Calculated maximum zone-centre phonon frequency without LO shift, minimum direct gap and formation energy for crystals that contain oxygen

Using the unnamed code with r2SCAN+D4, we computed the maximum zone-centre phonon frequency without LO shift, minimum direct gap and formation energy of 8 crystals that contain oxygen. The table gives the values.

| crystal | structure | max. phonon at Γ, no LO shift (cm⁻¹) | minimum direct gap (eV) | formation energy (eV/atom) |
|---|---|---|---|---|
| KBiO2 | P4mm | 340.50 | 1.57 | -1.31 |
| Bi2SCl2O | P-4m2 | 371.68 | 1.94 | -0.93 |
| ZnIn2O4 | spinel | 602.06 | 1.97 | -1.80 |
| Bi2SBr2O | P-4m2 | 358.61 | 2.00 | -0.85 |
| KNa2AgO2 | I4mm | 539.08 | 2.67 | -1.11 |
| BaSrO4 | Cmmm | 930.98 | 3.07 | -2.10 |
| Ga2O3 | C2/m | 769.57 | 3.13 | -2.14 |
| AlGaO3 | R-3 | 738.36 | 5.21 | -2.74 |

The formation energy was highest for Bi2SBr2O (-0.85 eV/atom) and lowest for AlGaO3 (-2.74 eV/atom). The formation energy and the maximum zone-centre phonon frequency without LO shift mostly moved in opposite directions: where the formation energy was higher, the maximum zone-centre phonon frequency without LO shift was usually lower. The trend did not hold for Bi2SCl2O and KBiO2: Bi2SCl2O had the higher formation energy (-0.93 eV/atom, against -1.31 eV/atom for KBiO2), but its maximum zone-centre phonon frequency without LO shift, 371.68 cm⁻¹, was higher than that of KBiO2, 340.50 cm⁻¹.